Results for films with (110) faces: work function and density of states near the Fermi level

For 9 films with (110) faces, the table shows work function and density of states near the Fermi level. These are results of optB86b-vdW calculations run in VASP. Before these calculations, each structure was relaxed using PBEsol.

```
crystal          crystal structure                     film  work function (eV)  DOS within 0.2 eV of the Fermi level (states/eV per atom)
Al2Pt(110)            antifluorite                    6.3 Å                4.73                                                       0.54
MgAu(110)                CsCl type                   13.8 Å                4.26                                                       0.29
NiGe(110)                     Pnma                    4.3 Å                4.92                                                       0.71
YAuPb(110)                       –  10 Å, Au at the surface                3.92                                                       0.51
NbWC2(110)                  P4/mmm                    8.8 Å                4.17                                                       0.54
ZnAl2HgPd2(110)                  –   8 Å, Hg at the surface                4.31                                                       0.46
VNi2(110)                     Immm                   10.2 Å                5.06                                                       0.92
Hf(110)                        fcc                   18.7 Å                3.52                                                       1.39
AlNi(110)                CsCl type                   16.2 Å                4.91                                                       0.48
```

The lowest density of states near the Fermi level is that of MgAu(110), 0.29 states/eV per atom. The highest is that of Hf(110), 1.39 states/eV per atom. Knowing the density of states near the Fermi level of a crystal in this table says little about its work function.